### Crystals that contain oxygen: calculated effective electron mass, Poisson's ratio and longitudinal speed of sound

We calculate the effective electron mass, Poisson's ratio and longitudinal speed of sound of 8 crystals that contain oxygen with PBEsol, using Quantum ESPRESSO, and collect the results in the table below.

```
crystal	structure	electron mass (mₑ)	Poisson's ratio	longitudinal speed of sound (km/s)
Na8SeO3	Pm-3m	0.281	0.2755	5.06
In2Si2O7	C2/m	0.357	0.3282	7.01
CaSeO4	I4_1/a	0.547	0.2879	5.80
NaO	Immm	0.747	0.2775	5.79
LiInO2	P4_12_12	0.335	0.3517	4.51
Al2GaInO6	R3	0.308	0.2933	7.83
Y2ScAlO6	R-3	0.842	0.2818	7.15
SnSiO4	F-43m	0.482	0.4068	7.38
```

Y2ScAlO6 has the largest effective electron mass in the table, 0.842 mₑ, and Na8SeO3 has the smallest, 0.281 mₑ. The longitudinal speed of sound goes up and down with no clear dependence on the effective electron mass. Split the table into the 3 crystals that contain indium and the rest. The mean effective electron mass is 0.333 mₑ in the first group and 0.580 mₑ in the second.